# Calculated effective electron mass and band gap for crystals that contain sodium

We start from a table of 8 crystals that contain sodium. The columns give the effective electron mass and band gap, which were obtained from MS2 calculations run in VASP. Before these calculations, the crystal structures had been relaxed with PBEsol. Note the difference in kind here: the mean atomic mass comes from the formula alone, not from the calculations.

\begin{tabular}{lrrrr}
\hline
crystal & structure & electron mass (mₑ) & band gap (eV) & mean atomic mass (u) \\
\hline
NaIn2AgS4 & C2/m & 0.2 & 1.338 & 61.09 \\
Na6Se2ClO8F & Fm-3m & 0.5 & 4.386 & 26.57 \\
NaAgTe & P4/nmm & 0.1 & 0.728 & 86.15 \\
Na2Ag2TeSe & P4/nmm & 0.1 & 0.409 & 78.05 \\
Na2Ag2TeSe & P4mm & 0.1 & 0.427 & 78.05 \\
Na6S2ClO8F & Fm-3m & 0.5 & 5.348 & 21.36 \\
Na6Te2ClO8F & Fm-3m & 0.6 & 3.411 & 31.98 \\
NaTlO2 & R-3m & 0.2 & 0.766 & 64.84 \\
\hline
\end{tabular}

Now compare mean atomic mass with band gap. On the whole, the crystals with a higher mean atomic mass are the ones whose band gap is smaller. An exception appears with NaAgTe and Na2Ag2TeSe (P4/nmm). Although NaAgTe has the higher mean atomic mass (86.15 u against 78.05 u), its band gap of 0.728 eV is larger than the 0.409 eV of Na2Ag2TeSe (P4/nmm). If we sort by band gap, Na6S2ClO8F comes out on top with 5.348 eV and Na2Ag2TeSe (P4/nmm) ends up last with 0.409 eV.